Calculations with PBEsol in Quantum ESPRESSO were carried out for 9 crystals that contain hafnium, and the resulting formation energies are tabulated below. The mean atomic mass is not a result of the calculations but follows directly from the chemical formula. The calculations do not decide whether all the crystals can be made, and some of them have not been made at all.

| crystal | structure | mean atomic mass (u) | formation energy (eV/atom) |
|---|---|---|---|
| ZrHf2TiO8 | R3m | 52.01 | -3.38 |
| Hf2TiO6 | Immm | 55.65 | -3.32 |
| Hf3NbO8 | Amm2 | 63.03 | -3.28 |
| HfNbSi4 | Amm2 | 63.96 | -0.56 |
| Zr5Hf2N7 | C2/m | 65.08 | -1.97 |
| ZrHfPb2O6 | I4/m | 78.01 | -2.56 |
| HfMoP | P-62m | 101.80 | -1.06 |
| HfAuSiP | P4/nmm | 108.63 | -0.51 |
| Hf4In2CN | P-3m1 | 121.20 | -0.98 |

Of the crystals listed, HfAuSiP has the highest formation energy (-0.51 eV/atom), while ZrHf2TiO8 has the lowest formation energy (-3.38 eV/atom). Crystals with a higher mean atomic mass are generally found to have a higher formation energy as well, although the trend is not followed in every case. If ZrHfPb2O6 is compared with HfNbSi4, the tendency is seen to be reversed. The mean atomic mass of ZrHfPb2O6 (78.01 u) is higher than that of HfNbSi4 (63.96 u), whereas its formation energy (-2.56 eV/atom) is lower than that of HfNbSi4 (-0.56 eV/atom). A similar mean atomic mass does not guarantee a similar formation energy. For Hf3NbO8 and HfNbSi4, the mean atomic mass is 63.03 u and 63.96 u, but the formation energy is -3.28 eV/atom and -0.56 eV/atom.